For 8 crystals of space group Cmmm that contain boron, we calculated the formation energy, net spin moment per atom and volume per atom with PBE+U in VASP 6.6.1, and the results are collected in the table below. The column of mean atomic masses follows from the composition alone and required no calculation.

| crystal | formation energy (eV/atom) | net moment per atom (μB) | volume per atom (Å³) | mean atomic mass (u) |
|---|---|---|---|---|
| Eu4LuMo2B7 | 0.28 | 2.02 | 17.98 | 75.03 |
| GdAlB4 | -0.45 | 0.00 | 10.43 | 37.91 |
| Gd5V2B7 | 0.04 | 2.71 | 16.78 | 68.84 |
| Gd3Mn4Co7B4 | -0.27 | 0.44 | 12.49 | 63.74 |
| GdGaB4 | -0.26 | 0.00 | 10.84 | 45.04 |
| Gd4Ni13B4 | -0.35 | 1.34 | 13.64 | 68.35 |
| Gd2Ni2RuB6 | -0.49 | 1.28 | 11.13 | 54.35 |
| Gd5Re2B2C5 | -0.20 | 2.53 | 15.29 | 88.60 |

The mean atomic mass hardly distinguishes Gd5V2B7 (68.84 u) from Gd4Ni13B4 (68.35 u), but the net spin moment per atom does, at 2.71 μB and 1.34 μB. There is a clear tendency for the net spin moment per atom to be larger in crystals whose mean atomic mass is higher. For Eu4LuMo2B7 and Gd5V2B7, the trend does not hold: the mean atomic mass is 75.03 u for Eu4LuMo2B7 and 68.84 u for Gd5V2B7, whereas the net spin moment per atom is 2.02 μB and 2.71 μB, respectively, so the net spin moment per atom of Eu4LuMo2B7 is smaller.